**Debye temperature and elastic constant C33 for crystals of space group R3m that contain platinum, as calculated**

Calculations with PET-OMat-S in UPET 0.3.1 give the Debye temperature and elastic constant C33 for the 8 crystals of space group R3m that contain platinum in the table below.

```
crystal       elastic Debye temperature (K)  C33 (GPa)
Ni4PdPt2                             343.50        327
V2NiPtSi2                            370.02        263
Ti4NiPt3Ge4                          333.46        255
Al2Cu2Pt                             310.69        250
Hf2NiPtSn2                           299.25        228
Ni2PtRu2Si10                         319.52        208
GdYPt2Bi2                            214.34        141
SrZnGaPt                             198.43         77
```

The Debye temperature is highest for V2NiPtSi2, at 370.02 K, and lowest for SrZnGaPt, at 198.43 K. On the whole, the elastic constant C33 is higher where the Debye temperature is higher, although this is a tendency and not a strict rule.

V2NiPtSi2 and Ni4PdPt2 go against the tendency. Although the Debye temperature of V2NiPtSi2 is higher (370.02 K versus 343.50 K), its elastic constant C33 is lower than that of Ni4PdPt2 (263 GPa versus 327 GPa). Splitting the table in two, we find a mean Debye temperature of 333.15 K for the 5 crystals that contain nickel and of 241.15 K for the rest.